### Calculated density and density of states near the Fermi level for crystals of three elements

The table below gives the density and density of states near the Fermi level of 12 crystals of three elements, calculated with PBEsol in SIESTA 5.4.2. The column for mean atomic mass needs no calculation, since the formula determines it.

| crystal | density (g/cm³) | mean atomic mass (u) | DOS within 0.2 eV of the Fermi level (states/eV per atom) |
|---|---|---|---|
| Zr4CoHg (I422) | 8.811 | 104.07 | 1.2 |
| AlAuO2 (R3m) | 8.476 | 63.99 | 0.7 |
| TaV3C4 (Pm-3m) | 8.341 | 47.73 | 0.5 |
| Ni3PdSi2 (P-3m1) | 8.138 | 56.44 | 0.5 |
| LuVO3 (cubic perovskite) | 8.544 | 54.78 | 0.5 |
| HfNi2Si2 (I4/mmm) | 8.825 | 70.41 | 0.5 |
| In2CN (R-3m) | 7.994 | 63.91 | 0.4 |
| Li2GaRh (F-43m) | 5.896 | 46.63 | 0.3 |
| TaNbC (P3m1) | 11.527 | 95.29 | 0.3 |
| Ag6SiSb (Pmm2) | 9.493 | 99.63 | 0.2 |
| Li2MgSn (Heusler) | 3.566 | 39.22 | 0.2 |
| ZnCdO2 (I4_1/amd) | 7.635 | 52.45 | 0.1 |

On the whole, the mean atomic mass and the density rise together: a higher mean atomic mass mostly goes with a higher density. One exception is Zr4CoHg. Its mean atomic mass of 104.07 u is higher than the 95.29 u of TaNbC, but its density, 8.811 g/cm³, is lower than that of TaNbC, 11.527 g/cm³.

Zr4CoHg has heavier atoms than TaNbC, yet it is less dense. This is explained by its volume per atom of 19.61 Å³, compared with 13.73 Å³, as density is mass over volume per atom. Of all entries, Li2MgSn shows the lowest density, 3.566 g/cm³, while TaNbC shows the highest, 11.527 g/cm³.